### Density, formation energy and volume per atom of crystals that contain selenium

Listed are 8 crystals that contain selenium with their density, formation energy and volume per atom, as calculated with PBEsol in VASP.

```
crystal            density (g/cm³)  formation energy (eV/atom)  volume per atom (Å³)
Cu3AgSe2 (R-3m)              7.758                       -0.01                  16.3
Mg2ZnCdSe4 (P3m1)            4.378                       -0.90                  25.7
AlAuTeSe (P4/nmm)            7.960                       -0.16                  22.5
Hg5TeSe2S2 (C222)            7.852                       -0.17                  28.6
Cd7Se3S4 (R3m)               5.208                       -0.59                  26.2
ZrHfSe4 (Cmmm)               6.334                       -1.18                  25.6
Cs2Se (Fdd2)                 4.152                       -1.02                  46.0
Sn4Se3S5 (Cm)                4.951                       -0.39                  24.4
```

The formation energy ranges from -1.18 eV/atom for ZrHfSe4 to -0.01 eV/atom for Cu3AgSe2. A higher formation energy generally goes with a higher density in this set. An exception: the formation energy of Mg2ZnCdSe4 is higher than that of ZrHfSe4 (-0.90 eV/atom against -1.18 eV/atom), whereas its density is lower (4.378 g/cm³ against 6.334 g/cm³).